The density and mean nearest-neighbour distance shown here for 8 crystals of space group C2/m are calculated values. VASP 6.6.1 was used, with r2SCAN as the method. Unlike the other columns, the mean atomic mass follows directly from the formula.

\begin{tabular}{lrrr}
\hline
crystal & density (g/cm³) & mean nearest-neighbour distance (Å) & mean atomic mass (u) \\
\hline
AgNbO3 & 5.8 & 1.96 & 50 \\
WSb2 & 11.0 & 2.79 & 142 \\
ZnCd5Te6 & 6.8 & 2.83 & 116 \\
Ge5TeSe4 & 5.8 & 2.76 & 81 \\
Hf2TaC3 & 13.3 & 2.27 & 96 \\
Zr6CN5 & 7.1 & 2.28 & 52 \\
Ti2CN & 5.1 & 2.12 & 30 \\
Zn6Te5Se & 6.7 & 2.74 & 92 \\
\hline
\end{tabular}

The density of Hf2TaC3, 13.3 g/cm³, is the highest value in the table. At the other end, 5.1 g/cm³ is obtained for Ti2CN. When the crystals are compared by density, those with the higher values are mostly found to have a higher mean atomic mass too. An exception is found for Zr6CN5 and Zn6Te5Se: the density of Zr6CN5 is higher (7.1 g/cm³ against 6.7 g/cm³), yet its mean atomic mass is lower (52 u against 92 u). Why Zn6Te5Se is the less dense of the two, despite its heavier atoms, is explained by the room they occupy. Its volume per atom is 22.780 Å³, compared with 12.244 Å³ for Zr6CN5. Density is mean atomic mass over volume per atom, so the volume difference decides the result.